## Density of states near the Fermi level and formation energy: values for crystals of space group Cmmm

Calculations with PBE in VASP supplied the density of states near the Fermi level and formation energy shown below for 6 crystals of space group Cmmm. The column of mean atomic mass is fixed by the formula of each crystal and is not a computed result.

```
crystal	mean atomic mass (u)	DOS within 0.2 eV of the Fermi level (states/eV per atom)	formation energy (eV/atom)
NbSiO4	30.8	0.21	-2.5604
NbGeO4	38.3	0.25	-2.1005
TiIrO4	50.7	0.39	-1.8634
HfTiCo4Si4	57.4	0.55	-0.6891
ZrHfSi2	81.5	0.47	-0.5097
LaNiHgSi	106.6	0.68	-0.5052
```

On the whole, the formation energy is higher where the density of states near the Fermi level is higher. The tendency does not hold for HfTiCo4Si4 and ZrHfSi2. With a density of states near the Fermi level of 0.55 states/eV per atom, HfTiCo4Si4 exceeds ZrHfSi2 (0.47 states/eV per atom), while its formation energy of −0.6891 eV/atom is lower than the −0.5097 eV/atom of ZrHfSi2. Splitting the table gives a mean density of states near the Fermi level of 0.28 states/eV per atom for the 3 crystals that contain oxygen and of 0.57 states/eV per atom for all others.